## Selected crystals of three elements: calculated minimum direct gap, effective electron mass and effective hole mass

The table lists the minimum direct gap, effective electron mass and effective hole mass of 17 crystals of three elements, calculated with optB86b-vdW in VASP 6.6.1. Crystal structures were relaxed beforehand with PBE+D3(BJ). Unlike the other columns, the mean atomic mass requires no calculation beyond the formula.

<table>
<tr><th>crystal</th><th>structure</th><th>minimum direct gap (eV)</th><th>mean atomic mass (u)</th><th>electron mass (mₑ)</th><th>hole mass (mₑ)</th></tr>
<tr><td>In4Se3S</td><td>P3m1</td><td>0.3</td><td>91.03</td><td>0.070</td><td>0.1</td></tr>
<tr><td>GaInSe2</td><td>P6_3mc</td><td>0.3</td><td>85.62</td><td>0.072</td><td>0.1</td></tr>
<tr><td>Ga3InSe4</td><td>P3m1</td><td>0.5</td><td>79.98</td><td>0.086</td><td>0.2</td></tr>
<tr><td>In2SeS</td><td>P-3m1</td><td>0.5</td><td>85.17</td><td>0.094</td><td>0.2</td></tr>
<tr><td>Ga4Se3S</td><td>P3m1</td><td>0.8</td><td>68.48</td><td>0.125</td><td>0.2</td></tr>
<tr><td>Bi4Te3S3</td><td>Cm</td><td>0.4</td><td>131.49</td><td>0.293</td><td>0.3</td></tr>
<tr><td>MgH2O2</td><td>P-3m1</td><td>4.5</td><td>11.66</td><td>0.438</td><td>1.3</td></tr>
<tr><td>MgCdCl4</td><td>C2/m</td><td>4.0</td><td>46.42</td><td>0.443</td><td>1.5</td></tr>
<tr><td>W4Te3Se5</td><td>P3m1</td><td>1.0</td><td>126.08</td><td>0.484</td><td>1.2</td></tr>
<tr><td>WSeS</td><td>R3m</td><td>1.8</td><td>98.29</td><td>0.491</td><td>0.7</td></tr>
<tr><td>MoTeSe</td><td>P6_3mc</td><td>1.3</td><td>100.84</td><td>0.496</td><td>1.1</td></tr>
<tr><td>PtSnS4</td><td>P2/m</td><td>1.1</td><td>73.67</td><td>0.529</td><td>0.5</td></tr>
<tr><td>W2TeSe3</td><td>P2_1/m</td><td>1.0</td><td>122.03</td><td>0.549</td><td>1.0</td></tr>
<tr><td>AlCuI4</td><td>C2/m</td><td>0.7</td><td>99.69</td><td>0.579</td><td>0.9</td></tr>
<tr><td>TaReS4</td><td>Pm</td><td>1.4</td><td>82.57</td><td>0.665</td><td>0.8</td></tr>
<tr><td>Al4Se3S</td><td>P3m1</td><td>2.2</td><td>47.11</td><td>0.694</td><td>0.5</td></tr>
<tr><td>LaIO</td><td>P4/nmm</td><td>3.2</td><td>93.94</td><td>0.848</td><td>0.7</td></tr>
</table>

Values of effective hole mass along a group: Al4Se3S 0.5 mₑ, Ga4Se3S 0.2 mₑ, In4Se3S 0.1 mₑ. Each step down the group reduces the effective hole mass. A larger minimum direct gap mostly goes with a larger effective hole mass in these crystals. The trend does not hold for Al4Se3S relative to W4Te3Se5: minimum direct gap 2.2 eV against 1.0 eV, effective hole mass 0.5 mₑ against 1.2 mₑ. The crystal with the larger minimum direct gap thus has the smaller effective hole mass. Comparison of PtSnS4 with AlCuI4 gives a further exception. For minimum direct gap, PtSnS4 gives 1.1 eV and AlCuI4 gives 0.7 eV, so PtSnS4 has the larger minimum direct gap. For effective hole mass, PtSnS4 gives 0.5 mₑ and AlCuI4 gives 0.9 mₑ, so the effective hole mass of PtSnS4 is smaller. Within the table, the 4 crystals that contain indium show a mean effective hole mass of 0.2 mₑ, compared with 0.8 mₑ for those that do not.